Calculated Debye temperature, mean nearest-neighbour distance and elastic constant C44 for crystals that contain zirconium

The table holds the Debye temperature, mean nearest-neighbour distance and elastic constant C44 of 9 crystals that contain zirconium. All values are my own calculations with PBEsol, run in the unnamed code.

```
crystal      structure  elastic Debye temperature (K)  mean nearest-neighbour distance (Å)  C44 (GPa)
MgZr2P3Cl       P4/mmm                         435.83                                 2.59         30
Zr5Sn3        P6_3/mcm                         330.29                                 2.89         56
ZrHfAsC         P4/mmm                         446.43                                 2.53         74
Zr6ZnSb2         P-62m                         353.53                                 2.84         76
Ba4Zr3SnO12     P4/mmm                         524.47                                 2.25         87
ZrCrN2          P4/mmm                         722.08                                 2.18        116
ZrHfN2          P4/mmm                         573.57                                 2.26        122
ZrCrN2           P-3m1                         707.35                                 2.14        160
ZrTi2WC4         I-4m2                         750.18                                 2.17        181
```

The elastic constant C44 ranges from 30 GPa for MgZr2P3Cl to 181 GPa for ZrTi2WC4. Where the Debye temperature is higher, the elastic constant C44 tends to be higher too, with some exceptions. An exception I find is MgZr2P3Cl, whose Debye temperature (435.83 K) is higher than that of Zr5Sn3 (330.29 K) while its elastic constant C44 (30 GPa) is lower than that of Zr5Sn3 (56 GPa).